The table below lists the density of states near the Fermi level and net spin moment per atom of 7 films that contain samarium, all calculated with PBEsol in VASP 6.6.1.

| crystal | crystal structure | film | DOS within 0.2 eV of the Fermi level (states/eV per atom) | net moment per atom (μB) |
|---|---|---|---|---|
| Sm2Y(001) | – | 8 Å, Sm at the surface | 6.3 | 4.5 |
| SmCd(110) | CsCl type | 5.4 Å | 5.3 | 3.1 |
| SmS(001) | rock salt | 5.7 Å | 4.3 | 3.0 |
| SmRuSi(100) | P4/nmm | 4.2 Å | 3.8 | 1.9 |
| Sm2SbO2(101) | I4/mmm | 3.7 Å | 3.4 | 2.0 |
| Sm2TeO2(101) | I4/mmm | 3.8 Å | 3.2 | 2.0 |
| RbSmS2(11-20) | R-3m | 6.2 Å | 1.9 | 1.2 |

On the whole, the density of states near the Fermi level and the net spin moment per atom go up together: a higher density of states near the Fermi level tends to come with a larger net spin moment per atom. The trend breaks for SmRuSi(100) and Sm2TeO2(101). SmRuSi(100) has a density of states near the Fermi level of 3.8 states/eV per atom and Sm2TeO2(101) one of 3.2 states/eV per atom, yet the net spin moment per atom is 1.9 μB for SmRuSi(100) and 2.0 μB for Sm2TeO2(101), so smaller for SmRuSi(100). In terms of net spin moment per atom, RbSmS2(11-20) sits at the low end with 1.2 μB and Sm2Y(001) at the high end with 4.5 μB.